Computed values of the maximum atomic spin moment and maximum gap near the Fermi level are given for 14 point defects in crystals that contain oxygen. We used RPBE within SIESTA. All structures had been relaxed with r2SCAN before these calculations.

| crystal | crystal structure | defect | max. spin moment of an atom (μB) | max. gap near the Fermi level (eV) |
|---|---|---|---|---|
| NiSbO3 | R3 | Sb-on-Ni antisite (site 1 of 2), cell of 40 atoms | 1.44 | 0.72 |
| RbNa2BO3 | Pmmn | Si-doped, cell of 28 atoms | 0.45 | 1.15 |
| NaNO3 | R-3c | N vacancy, cell of 29 atoms | 0.37 | 1.25 |
| SrAu2O4 | I4_1/a | Rb-doped, cell of 28 atoms | 0.08 | 1.33 |
| CaMo2PbO8 | I-4 | Cu interstitial, cell of 25 atoms | 0.51 | 1.41 |
| ScGaCu2O4 | P-3m1 | Cd-doped, cell of 32 atoms | 0.09 | 1.42 |
| SiGeSn2O8 | P2 | Sn vacancy (site 1 of 2), cell of 47 atoms | 0.66 | 1.77 |
| Ba2LaTaO6 | R-3 | Ta interstitial, cell of 31 atoms | 0.49 | 1.99 |
| Zr3HfO8 | Pmm2 | V-doped, cell of 24 atoms | 0.93 | 2.00 |
| Ge2SnO6 | C2/c | V-doped, cell of 36 atoms | 0.92 | 2.04 |
| GeSnO4 | Pc | Al-doped, cell of 24 atoms | 0.45 | 2.41 |
| LaTa2AlO8 | C2 | Ta vacancy (6-fold site), cell of 35 atoms | 0.14 | 2.58 |
| SrBiClO2 | Cmcm | 16.7% Se | 0.48 | 3.01 |
| ScAlO3 | R3c | H interstitial, cell of 71 atoms | 0.11 | 4.77 |

We find no clear trend between the maximum atomic spin moment and the maximum gap near the Fermi level.